## Table of densities of states near the Fermi level for crystals that contain tungsten

This page collects 12 crystals that contain tungsten together with their densities of states near the Fermi level, which we calculated with LDA using PySCF. Structure relaxation was done separately with r2SCAN before the calculations shown here. The mean atomic mass in the table was not calculated but simply worked out from each formula.

```
crystal    structure  mean atomic mass (u)  DOS within 0.2 eV of the Fermi level (states/eV per atom)
AgW        CsCl type                   146                                                       1.23
Nb2PtW          Amm2                   141                                                       1.00
TaNb2AlW4     P4/mmm                   141                                                       0.90
PtWMo2          Amm2                   143                                                       0.82
PtRu2W          Amm2                   145                                                       0.74
ReW2            Fmmm                   185                                                       0.70
Pt2WMo          Pmm2                   167                                                       0.69
NbW             Cmme                   138                                                       0.63
TaWSi2Ge2       Cmmm                    94                                                       0.23
TaW2Si6         C2/m                    80                                                       0.23
WMoSi2Ge2       Cmmm                    80                                                       0.17
WSi2          I4/mmm                    80                                                       0.10
```

There is a general tendency for the density of states near the Fermi level to be higher in crystals whose mean atomic mass is higher, with some exceptions. The tendency does not hold for Pt2WMo and Nb2PtW. Although the mean atomic mass of Pt2WMo is higher (167 u against 141 u), its density of states near the Fermi level is lower than that of Nb2PtW (0.69 states/eV per atom against 1.00 states/eV per atom). ReW2 and TaNb2AlW4 also go against the tendency. The mean atomic mass of ReW2 is higher at 185 u, compared with 141 u for TaNb2AlW4, but its density of states near the Fermi level is lower, 0.70 states/eV per atom against 0.90 states/eV per atom. AgW shows the highest density of states near the Fermi level in this set, 1.23 states/eV per atom, and WSi2 the lowest, 0.10 states/eV per atom. The 4 crystals that contain silicon have a mean density of states near the Fermi level of 0.18 states/eV per atom, while the others average 0.84 states/eV per atom. A similar mean atomic mass does not guarantee a similar density of states near the Fermi level, as AgW and PtRu2W show. Their mean atomic mass values are 146 u and 145 u, but their density of states near the Fermi level values are 1.23 states/eV per atom and 0.74 states/eV per atom.

It should be kept in mind that some of these crystals exist only on paper, and calculations like these cannot show whether they can be made.